# Formation energy and lattice parameter a of crystals of space group C222 that contain oxygen

The table lists the formation energy and lattice parameter a of 10 crystals of space group C222 that contain oxygen. All values were calculated with SevenNet-0 in SevenNet.

| crystal | formation energy (eV/atom) | a (Å) |
|---|---|---|
| TiSi2O6 | -2.9070 | 5.171 |
| HfTiNb2O8 | -2.8644 | 5.624 |
| Hf2GeO6 | -2.7719 | 6.059 |
| HfNb3O8 | -2.6912 | 5.705 |
| Ti2GeO6 | -2.5923 | 5.710 |
| Si4GeSnO12 | -2.3680 | 5.197 |
| Si2CO6 | -2.1379 | 4.947 |
| MgZn2O3 | -1.8597 | 4.637 |
| TiC2O6 | -1.5790 | 4.288 |
| GeC2O6 | -1.0267 | 4.502 |

- Hf2GeO6 has the largest lattice parameter a, 6.059 Å. TiC2O6 has the smallest lattice parameter a, 4.288 Å.
- A trend links the two properties. When the formation energy is higher, the lattice parameter a is usually smaller.
- Ti2GeO6 and TiSi2O6 go against this trend. The formation energy of Ti2GeO6 is higher (-2.5923 eV/atom against -2.9070 eV/atom). Yet its lattice parameter a is larger: 5.710 Å against 5.171 Å.
- For the 3 crystals that contain hafnium, the lattice parameter a averages 5.796 Å. The remaining crystals average 4.922 Å.